For 7 films with (11-20) faces, the minimum direct gap, electron affinity and ionisation energy come from calculations with r2SCAN+rVV10 in VASP 6.6.1. The table collects them. Relaxation of the structures was done earlier, with r2SCAN.

| crystal | crystal structure | film | minimum direct gap (eV) | electron affinity (eV) | ionisation energy (eV) |
|---|---|---|---|---|---|
| AlBN2(11-20) | P3m1 | 7.1 Å | 2.93 | 2.3 | 5.18 |
| MgSiO3(11-20) | R3c | 4.8 Å | 4.00 | 2.6 | 6.57 |
| MgTe(11-20) | wurtzite | 6.8 Å | 3.27 | 2.8 | 6.05 |
| GaBN2(11-20) | P3m1 | 7.2 Å | 2.39 | 3.1 | 5.44 |
| SiSn(11-20) | wurtzite | 8.4 Å, H-capped | 2.01 | 3.2 | 4.92 |
| In2AsP(11-20) | P3m1 | 8.4 Å | 1.60 | 3.9 | 5.49 |
| InBP2(11-20) | R3m | 5.4 Å | 0.47 | 4.1 | 4.32 |

At the top of the range in minimum direct gap is MgSiO3(11-20), with 4.00 eV. At the bottom is InBP2(11-20), with 0.47 eV. As a tendency, the minimum direct gap is smaller in crystals whose electron affinity is larger. MgSiO3(11-20) and AlBN2(11-20) go against this. MgSiO3(11-20) has a larger electron affinity (2.6 eV against 2.3 eV), yet its minimum direct gap is larger (4.00 eV against 2.93 eV).